# Table: transverse speed of sound, shear modulus and elastic constant C33 of crystals that contain sulfur

Below are 15 crystals that contain sulfur. For each one, the table gives transverse speed of sound, shear modulus and elastic constant C33. The values come from PET-MAD-S 1.6+D3(BJ) calculations in UPET 0.3.1.

| crystal | transverse speed of sound (km/s) | shear modulus (GPa) | C33 (GPa) |
|---|---|---|---|
| Mg5Te4S (I-4m2) | 1.978 | 14.09 | 49.5 |
| Mg3Se2S (P3m1) | 2.480 | 18.13 | 88.2 |
| ZnAlBS4 (I-4) | 3.449 | 35.44 | 94.6 |
| Mg2Cd4TeS5 (P3m1) | 1.969 | 16.49 | 92.8 |
| GaInAg2S4 (I-4) | 1.736 | 14.60 | 67.5 |
| MgBeHgS3 (P3m1) | 2.173 | 21.06 | 150.6 |
| AlCd2AgS4 (I-42m) | 2.001 | 17.74 | 72.8 |
| Zn3CdSeS3 (P3m1) | 2.368 | 26.35 | 134.1 |
| GaCd2AgS4 (I-42m) | 1.889 | 17.06 | 71.0 |
| TiSnS4 (I-4) | 2.007 | 12.80 | 45.1 |
| Y4As2S3 (P-6m2) | 2.852 | 35.60 | 139.2 |
| YAgS2 (P3m1) | 1.901 | 17.04 | 99.3 |
| InAsS4 (I-4) | 1.885 | 12.27 | 35.5 |
| CdHgSeS (P3m1) | 1.495 | 14.55 | 83.8 |
| AlGaAg2S4 (I-4) | 2.114 | 19.45 | 73.2 |

Transverse speed of sound and shear modulus tend to go together. Where the transverse speed of sound is higher, the shear modulus is usually higher too. Compare TiSnS4 with GaCd2AgS4. TiSnS4 has the higher transverse speed of sound: 2.007 km/s against 1.889 km/s. Its shear modulus is lower, though: 12.80 GPa against 17.06 GPa. The highest transverse speed of sound in the table belongs to ZnAlBS4. The lowest belongs to CdHgSeS.